Computed maximum zone-centre phonon frequency without LO shift and Poisson's ratio for a set of crystals that contain zinc

For 16 crystals that contain zinc, we report the maximum zone-centre phonon frequency without LO shift and Poisson's ratio as obtained from calculations with MACE-MPA-0, run in MACE 0.3.16.

| crystal | structure | max. phonon at Γ, no LO shift (cm⁻¹) | Poisson's ratio |
|---|---|---|---|
| Zn2Ge | antifluorite | 157.1 | 0.4476 |
| MgZnHg2Te4 | Pmm2 | 243.0 | 0.3227 |
| Mg2ZnCdSe4 | I-42m | 260.6 | 0.3266 |
| Ti2ZnPt | P4mm | 270.8 | 0.3314 |
| ZnHgSeS | R3m | 272.2 | 0.3372 |
| ZnPb3Se2S2 | Cm | 273.4 | 0.3719 |
| ZnSiBiSb | I2_12_12_1 | 298.8 | 0.3552 |
| Zn4CdS5 | I-4m2 | 308.0 | 0.3199 |
| LiZnGa2 | P2/m | 343.5 | 0.3777 |
| MgZn4S5 | I-4m2 | 372.4 | 0.3208 |
| ZnCo3N | Pm-3m | 446.6 | 0.3216 |
| CaMgZnN2 | P2/c | 518.6 | 0.2413 |
| CaZn2CdO4 | P3m1 | 523.0 | 0.4032 |
| Zn3Be2Se4S | R3m | 535.9 | 0.2953 |
| MgZn4CdO6 | P3m1 | 556.9 | 0.3661 |
| MgZnSiO4 | I2_12_12_1 | 863.3 | 0.3327 |

No clear trend connects the maximum zone-centre phonon frequency without LO shift with the Poisson's ratio here. Of all entries, Zn2Ge has the highest Poisson's ratio, at 0.4476, while CaMgZnN2 has the lowest Poisson's ratio, at 0.2413.